# Band gap, mean nearest-neighbour distance, surface energy and ionisation energy of films with (001) faces

This page lists the band gap, mean nearest-neighbour distance, surface energy and ionisation energy of 7 films with (001) faces. I calculated all values with HSE06 in VASP.

```
crystal         crystal structure    film  band gap (eV)  mean nearest-neighbour distance (Å)  surface energy (J/m²)  ionisation energy (eV)
SiN2(001)                    Pa-3  11.1 Å          4.816                               1.5878                  2.481                     6.7
LiInSi2O6(001)               C2/c   7.6 Å          3.280                               1.6798                  1.433                     7.1
Ta2O5(001)                   C2/c   8.0 Å          4.517                               1.8371                  1.578                     9.5
Ta2ZnO6(001)             P4_2/mnm  18.3 Å          4.054                               1.9252                  1.941                     8.2
RhSbS(001)                  P2_13   6.0 Å          0.891                               2.3607                  1.000                     5.2
AgPbAsS3(001)              P2_1/c   7.2 Å          2.217                               2.3996                  0.213                     5.6
TlCl(001)               rock salt  12.7 Å          3.919                               2.9961                  0.050                     6.1
```

Crystals with a larger band gap mostly have a higher ionisation energy as well, though not in every case. SiN2(001) does not fit the trend. Compared with Ta2ZnO6(001), its band gap is larger (4.816 eV against 4.054 eV), while its ionisation energy is lower (6.7 eV against 8.2 eV). Of the entries, 3 contain oxygen. Their mean ionisation energy is 8.3 eV, while the other crystals come to 5.9 eV. Ionisation energy ranges from 5.2 eV for RhSbS(001) up to 9.5 eV for Ta2O5(001).